### Point defects in crystals that contain antimony: change in volume per atom, distance to the site's neighbours and maximum gap near the Fermi level

For 7 point defects in crystals that contain antimony, we compute the change in volume per atom, distance to the site's neighbours and maximum gap near the Fermi level with rev-vdW-DF2, using CP2K 2026.2, and collect the results in the table below.

```
crystal    crystal structure                                               defect  change in volume (%)  mean distance to neighbours (Å)  max. gap near the Fermi level (eV)
LiSn2SbO6                 R3                           Nb-doped, cell of 30 atoms                  1.19                            2.039                                 1.2
AlSb                  Cmc2_1  12.5% Te, +0.5% biaxial strain in the (11-20) plane                  1.22                            2.788                                 0.7
SnBiSbTe4                R3m                           Zr-doped, cell of 28 atoms                 -0.60                            2.969                                 0.6
SnSb2Te4                R-3m                                              6.25% P                 -2.60                            2.714                                 0.3
Ge2Sb2Te5              P-3m1                                             12.5% Sn                 -0.68                            3.172                                 0.3
GeSb2Te4                 R3m                           Na-doped, cell of 49 atoms                  0.12                            3.082                                 0.3
Al4BSbAs4                 Cm                           Pb-doped, cell of 30 atoms                  2.40                            2.806                                 0.2
```

In this table, the distance to the site's neighbours and the change in volume per atom show no clear relation. The mean change in volume per atom is -0.94 % for the 4 crystals that contain tellurium, compared with 1.60 % for the rest of the table.